# Band gap on the k-point mesh, formation energy and maximum atomic spin moment of crystals of space group P2_1/c

This table reports calculated band gap on the k-point mesh, formation energy and maximum atomic spin moment for 15 crystals of space group P2_1/c. The calculations were made with PBE+U in VASP. Zero stands for any gap under 0.1 eV.

| crystal | gap on the k-point mesh (eV) | formation energy (eV/atom) | max. spin moment of an atom (μB) |
|---|---|---|---|
| Sr2MnIrO6 | 0.17 | −2.295 | 4.4 |
| FeAu2F8 | 0.96 | −1.747 | 3.8 |
| Rb2Mn2Ag4O5 | 0.73 | −1.031 | 4.5 |
| HfCrO4 | 1.07 | −2.983 | 2.1 |
| Mn3FeF10 | 0.85 | −2.823 | 4.7 |
| Rb2K4Cr2O7 | 2.29 | −1.921 | 1.9 |
| Na2CoF4 | 3.44 | −2.667 | 2.8 |
| Li2MnC2O6 | 3.83 | −2.109 | 4.6 |
| CoHgF5 | 1.66 | −1.983 | 3.2 |
| Cs6Cr2O7 | 2.19 | −1.879 | 1.9 |
| Cs3FeO3 | 2.20 | −1.583 | 4.1 |
| Ca2FeMoO6 | 1.76 | −2.601 | 3.7 |
| Cs2RbVO3 | 0.88 | −1.835 | 1.8 |
| Mn3AgO2F6 | 0.26 | −2.276 | 4.1 |
| Gd2S2O | 2.50 | −2.912 | 6.9 |

The maximum atomic spin moment is largest for Gd2S2O and smallest for Cs2RbVO3, with values of 6.9 μB and 1.8 μB. No clear trend links the formation energies in the table to the maximum atomic spin moments. Crystals that contain chromium, of which there are 3, average 2.0 μB in maximum atomic spin moment, while the others average 4.0 μB.